### Table of elastic constant C33, elastic constant C44 and formation energy for crystals that contain gallium

The table below lists elastic constant C33, elastic constant C44 and formation energy for 10 crystals that contain gallium. These are calculated values, obtained with PET-OMAD-S+D3(BJ) using UPET.

| crystal | structure | C33 (GPa) | C44 (GPa) | formation energy (eV/atom) |
|---|---|---|---|---|
| Y2ScGaN4 | R-3m | 356 | 83.3 | −1.569 |
| LiGaSe2 | P-3m1 | 74 | 20.2 | −0.797 |
| Al4GaInN6 | R3 | 329 | 83.8 | −1.129 |
| GaB5N6 | P-62m | 28 | 2.2 | −1.042 |
| AlGa2In3As6 | P-4m2 | 90 | 38.5 | −0.196 |
| GaInAsN | P3m1 | 180 | 23.8 | −0.042 |
| AlGa3B4P4N4 | P-6m2 | 75 | 13.7 | −0.171 |
| Ga2InSb3 | P3m1 | 96 | 19.9 | −0.024 |
| GaInB2N4 | P-42m | 460 | 107.0 | −0.406 |
| GaAlN2 | R-3m | 584 | 136.2 | −0.887 |

The elastic constant C44 and the elastic constant C33 broadly move together here. A higher elastic constant C44 usually means a higher elastic constant C33, though not in every case. An example that does not fit is LiGaSe2 against AlGa3B4P4N4: 20.2 GPa against 13.7 GPa in elastic constant C44, but 74 GPa against 75 GPa in elastic constant C33, so the elastic constant C33 of LiGaSe2 is lower. At the top end of the elastic constant C33 column sits GaAlN2 with 584 GPa. At the bottom end sits GaB5N6 with 28 GPa. The mean elastic constant C33 is 287 GPa for the 7 crystals that contain nitrogen and 87 GPa for all the others.